A computational survey of maximum atomic spin moment and maximum gap near the Fermi level in zirconium-doped crystals

The following table summarizes calculated maximum atomic spin moment and maximum gap near the Fermi level for 9 zirconium-doped crystals. The calculations employed PBE as implemented in Quantum ESPRESSO.

| crystal | crystal structure | defect | max. spin moment of an atom (μB) | max. gap near the Fermi level (eV) |
|---|---|---|---|---|
| LaLuY2O6 | P3m1 | Zr-doped, cell of 30 atoms | 0.2 | 3.6 |
| LiTaO3 | R3c | Zr-doped, cell of 40 atoms | 0.1 | 3.7 |
| LaTaO4 | P2_1/c | Zr-doped, cell of 24 atoms | 0.1 | 3.7 |
| LaYTa2O8 | P2 | Zr-doped, cell of 24 atoms | 0.2 | 4.0 |
| LaY2ScO6 | R3 | Zr-doped, cell of 30 atoms | 0.2 | 3.8 |
| ScF3 | ReO3 type | Zr-doped, cell of 32 atoms | 0.2 | 5.9 |
| Li2NbBiO6 | R-3 | Zr-doped, cell of 40 atoms | 0.1 | 1.2 |
| LaYAl2O6 | R32 | Zr-doped, cell of 40 atoms | 0.4 | 3.9 |
| Al2O3 | R-3c | Zr-doped, cell of 40 atoms | 0.4 | 5.3 |

Crystals with a larger maximum atomic spin moment tend to have a larger maximum gap near the Fermi level. This tendency is not without exceptions. Although Zr-doped LaYAl2O6 has the larger maximum atomic spin moment (0.4 μB against 0.2 μB for Zr-doped ScF3), its maximum gap near the Fermi level of 3.9 eV is smaller than that of Zr-doped ScF3, 5.9 eV. Of all entries, Zr-doped ScF3 shows the largest maximum gap near the Fermi level, 5.9 eV, whereas the maximum gap near the Fermi level of Zr-doped Li2NbBiO6, 1.2 eV, is the smallest.